A comparison of Fermi velocity, density of states near the Fermi level and mean nearest-neighbour distance in crystals that contain rhodium

The 10 crystals that contain rhodium considered here were each calculated with PBEsol, using GPAW, and their Fermi velocity, density of states near the Fermi level and mean nearest-neighbour distance are collected in the table.

```
crystal    structure  mean Fermi velocity (×10⁵ m/s)  DOS within 0.2 eV of the Fermi level (states/eV per atom)  mean nearest-neighbour distance (Å)
LiIn2Rh      Heusler                           9.039                                                        0.4                               2.7844
RhMo2       fluorite                           3.696                                                        1.1                               2.5652
TiAlRh2       P4/mmm                           3.060                                                        0.8                               2.6295
Al2RhRu      Heusler                           7.671                                                        0.3                               2.5784
RhIr2Mo         P3m1                           4.451                                                        0.9                               2.6870
Cu2Rh      CdI2 type                           3.888                                                        0.8                               2.5408
CoCuRhIr        P3m1                           3.315                                                        1.0                               2.5648
AlAgRhRu       F-43m                           2.883                                                        1.2                               2.6480
CuRh            Cmmm                           3.476                                                        1.3                               2.5497
TaRh3     Cu3Au type                           5.299                                                        0.5                               2.7259
```

The highest density of states near the Fermi level in the table belongs to CuRh, with 1.3 states/eV per atom. At the other end of the range lies Al2RhRu, with 0.3 states/eV per atom. The data suggest an inverse tendency: where the density of states near the Fermi level is higher, the Fermi velocity is usually lower.

One departure from the trend concerns RhMo2 and TiAlRh2. With 1.1 states/eV per atom against 0.8 states/eV per atom, RhMo2 has the higher density of states near the Fermi level, but its Fermi velocity (3.696 ×10⁵ m/s) is higher than that of TiAlRh2 (3.060 ×10⁵ m/s). Crystals that contain copper, 3 in number, show a mean density of states near the Fermi level of 1.0 states/eV per atom, while the others show 0.7 states/eV per atom.